**Calculated ionisation energy and band gap across films with (100) faces that contain arsenic**

In what follows, 6 films with (100) faces that contain arsenic are compared by their ionisation energy and band gap, all calculated with LAK in VASP. The structures used here had been relaxed beforehand with PBE.

```
crystal	crystal structure	film	ionisation energy (eV)	band gap (eV)
In5Sb3As2(100)	I-4m2	6.9 Å	4.79	0.53
In3Sb2As(100)	I-4m2	9.2 Å	4.81	0.90
AlGa2As3(100)	I-4m2	10.2 Å	5.39	1.36
Ga2In3As5(100)	I-4m2	4.3 Å	5.27	1.45
In3AsP2(100)	I-4m2	8.5 Å	5.43	1.55
Al2GaAs2P(100)	Imm2	8.0 Å	5.74	1.77
```

With 1.77 eV, Al2GaAs2P(100) has the largest band gap in the table, and In5Sb3As2(100) has the smallest, at 0.53 eV. A higher ionisation energy is, for the most part, accompanied by a larger band gap. An exception appears with AlGa2As3(100) and Ga2In3As5(100). Although AlGa2As3(100) has the higher ionisation energy (5.39 eV against 5.27 eV), its band gap of 1.36 eV is smaller than the 1.45 eV of Ga2In3As5(100). On average, the band gap is 1.53 eV for the 3 crystals that contain gallium, against 0.99 eV for the rest.